## Exercise: band gaps of crystals of four elements

This exercise uses calculated data for 12 crystals of four elements. The table gives band gaps, obtained with G0W0@PBE in VASP. All crystal structures had been optimized with PBEsol before the calculations. Note on the mass column: it comes from the formula alone, not from the calculations.

```
crystal            mean atomic mass (u)  band gap (eV)
GaAgTeSe (Cc)                        96            0.9
AlGaSbP (R3m)                        62            1.0
Al4Sb2AsP (P-42m)                    57            1.2
ZrTiPb2S6 (Amm2)                     75            1.3
Y2ScInN4 (P2/m)                      49            1.5
RbKSn2O3 (R-3m)                      59            1.6
ZrTiPb2O6 (R3m)                      65            3.9
Sr2PtTeO6 (C2/m)                     59            4.1
Ba2NbAlO6 (Fm-3m)                    49            4.6
Si2GeSnO8 (C2/m)                     31            4.8
SiGe2SnO8 (C2)                       35            5.5
Y2ScAlO6 (P-6m2)                     35            5.5
```

The mean band gap depends on the group. It is 4.3 eV for the 7 crystals that contain oxygen. It is 1.2 eV for those that do not. A tendency appears when we sort by the mean atomic mass. As the mean atomic mass becomes higher, the band gap mostly becomes smaller. An exception to the trend: ZrTiPb2O6 has a higher mean atomic mass than Al4Sb2AsP (65 u against 57 u), but a larger band gap (3.9 eV against 1.2 eV).